### Point defects in crystals that contain lead and their computed defect formation energy and density of states near the Fermi level

The table below lists 7 point defects in crystals that contain lead together with their defect formation energy and density of states near the Fermi level, all of which were calculated with PBE in the unnamed plane-wave code.

```
crystal     crystal structure                                             defect  defect formation energy (eV)  DOS within 0.4 eV of the Fermi level (states/eV per atom)
CdPbTe2                  R-3m                Pb-on-Te antisite, cell of 28 atoms                          1.58                                                      0.238
Pd3Pb2As                 R-3m                Pb-on-Pd antisite, cell of 24 atoms                          1.37                                                      0.409
Ag5SnPbO6                P312                  Pb interstitial, cell of 27 atoms                          1.15                                                      0.134
GePb2                   I-4m2        Pb vacancy (next to 4 Ge), cell of 29 atoms                          1.05                                                      0.451
GaHg2PtPb2               R-3m                       Pb vacancy, cell of 23 atoms                          0.93                                                      0.426
Ti6GaPb                 P-6m2  Ga-on-Ti antisite (site 1 of 2), cell of 24 atoms                         -0.14                                                      1.200
ZnPb                CsCl type                Zn-on-Pb antisite, cell of 32 atoms                         -0.63                                                      0.442
```

Of all the crystals in the table, the Pb-on-Te antisite in CdPbTe2 has the highest defect formation energy, at 1.58 eV, whereas the Zn-on-Pb antisite in ZnPb has the lowest defect formation energy, at -0.63 eV. On the whole, the defect formation energy and the density of states near the Fermi level move in opposite directions: where the defect formation energy is higher, the density of states near the Fermi level is mostly lower, with some exceptions. Compare the Pb-on-Te antisite in CdPbTe2 with the Pb interstitial in Ag5SnPbO6: the Pb-on-Te antisite in CdPbTe2 has the higher defect formation energy, 1.58 eV against 1.15 eV, while its density of states near the Fermi level of 0.238 states/eV per atom is higher than the 0.134 states/eV per atom of the Pb interstitial in Ag5SnPbO6.

Each defect here is neutral, and its energy is calculated for atoms exchanged with the pure elements.